**Calculated density and volume per atom of crystals of space group Cmm2**

This table gives density and volume per atom for 12 crystals of space group Cmm2. The values are not measured. They were calculated with PBE, using VASP 6.6.1. Only the mean atomic mass does not come from the calculations. It is computed from the formula.

```json
[
  {"crystal": "In3Sb2As", "density (g/cm³)": 6.5, "volume per atom (Å³)": 28.16, "mean atomic mass (u)": 110},
  {"crystal": "NiPt3Si4", "density (g/cm³)": 11.1, "volume per atom (Å³)": 14.14, "mean atomic mass (u)": 95},
  {"crystal": "RbCd2Br4", "density (g/cm³)": 3.3, "volume per atom (Å³)": 44.98, "mean atomic mass (u)": 90},
  {"crystal": "Ge", "density (g/cm³)": 6.1, "volume per atom (Å³)": 19.76, "mean atomic mass (u)": 73},
  {"crystal": "P3Te", "density (g/cm³)": 3.9, "volume per atom (Å³)": 23.62, "mean atomic mass (u)": 55},
  {"crystal": "Ga2Ge2O3", "density (g/cm³)": 5.4, "volume per atom (Å³)": 14.56, "mean atomic mass (u)": 48},
  {"crystal": "TiCl2F", "density (g/cm³)": 3.2, "volume per atom (Å³)": 17.78, "mean atomic mass (u)": 34},
  {"crystal": "TiRuC4N4", "density (g/cm³)": 3.1, "volume per atom (Å³)": 13.71, "mean atomic mass (u)": 25},
  {"crystal": "RbH3", "density (g/cm³)": 2.5, "volume per atom (Å³)": 14.68, "mean atomic mass (u)": 22},
  {"crystal": "Mg2Si3N3", "density (g/cm³)": 2.6, "volume per atom (Å³)": 14.01, "mean atomic mass (u)": 22},
  {"crystal": "ZrH5", "density (g/cm³)": 3.3, "volume per atom (Å³)": 8.15, "mean atomic mass (u)": 16},
  {"crystal": "Be2B3", "density (g/cm³)": 2.0, "volume per atom (Å³)": 8.50, "mean atomic mass (u)": 10}
]
```

In general, the mean atomic mass is higher where the volume per atom is larger, although there are exceptions. The tendency does not hold for P3Te and NiPt3Si4. For P3Te, the volume per atom is 23.62 Å³ and the mean atomic mass is 55 u. For NiPt3Si4, they are 14.14 Å³ and 95 u. So P3Te has the larger volume per atom but the lower mean atomic mass.